## Single layers: effective electron mass and minimum direct gap

Calculations with PBEsol, run in GPAW, supply the effective electron mass and minimum direct gap of the 13 single layers in the table. Before these calculations, the crystal structures had been relaxed with r2SCAN.

| crystal | electron mass (mₑ) | minimum direct gap (eV) |
|---|---|---|
| CdSn3O4 | 5.06 | 1.45 |
| SnPHO3 | 2.08 | 4.26 |
| MgI2 | 0.89 | 4.24 |
| CdI2 | 0.69 | 2.82 |
| ZnSn3O4 | 0.62 | 2.72 |
| MgSn3O4 | 0.52 | 2.74 |
| ZnI2 | 0.49 | 2.49 |
| InBi2SbTe6 | 0.32 | 0.89 |
| BiSbS3 | 0.20 | 1.27 |
| In3Se2S | 0.20 | 1.61 |
| Ga3Se2S | 0.18 | 2.16 |
| BiSbSe3 | 0.12 | 1.07 |
| BiSbTe3 | 0.10 | 1.06 |

The minimum direct gap and the effective electron mass mostly rise together in this table. MgSn3O4 and CdSn3O4 run against this trend: MgSn3O4 has the larger minimum direct gap (2.74 eV against 1.45 eV), yet its effective electron mass is smaller, 0.52 mₑ against 5.06 mₑ.

Another pair runs against the tendency. Although Ga3Se2S shows the larger minimum direct gap (2.16 eV, compared with 0.89 eV for InBi2SbTe6), its effective electron mass of 0.18 mₑ is smaller than that of InBi2SbTe6 (0.32 mₑ). A mean minimum direct gap of 1.07 eV characterizes the 4 crystals that contain antimony, while the remaining crystals average 2.72 eV.